Computed mean nearest-neighbour distance, basal-plane product of resistivity and mean free path and c-axis Drude plasma energy of crystals that contain copper

The table lists the mean nearest-neighbour distance, basal-plane product of resistivity and mean free path and c-axis Drude plasma energy of 8 crystals that contain copper, calculated at the PBE level with GPAW.

```
crystal  structure  mean nearest-neighbour distance (Å)  basal-plane product of resistivity and mean free path (×10⁻¹⁶ Ω m²)  c-axis Drude plasma energy (eV)
Co2Cu    CdI2 type                               2.4561                                                                7.085                              5.8
CoCu       WC type                               2.5033                                                                5.889                              5.6
NiCu       WC type                               2.5098                                                                5.892                              4.4
Al2Cu       I4/mcm                               2.5420                                                                7.928                              9.2
Al2Cu    CdI2 type                               2.5812                                                                8.745                              5.7
AlCu       WC type                               2.5987                                                               12.472                              6.4
TiCu        P4/nmm                               2.6088                                                                9.726                              3.8
CuSn     NiAs type                               2.6375                                                                8.655                              7.5
```

Crystals with a larger mean nearest-neighbour distance tend to have a larger basal-plane product of resistivity and mean free path. A counterexample is given by CuSn and AlCu. With a mean nearest-neighbour distance of 2.6375 Å, CuSn exceeds AlCu (2.5987 Å) in this respect, but its basal-plane product of resistivity and mean free path, 8.655 ×10⁻¹⁶ Ω m², is smaller than the 12.472 ×10⁻¹⁶ Ω m² found for AlCu.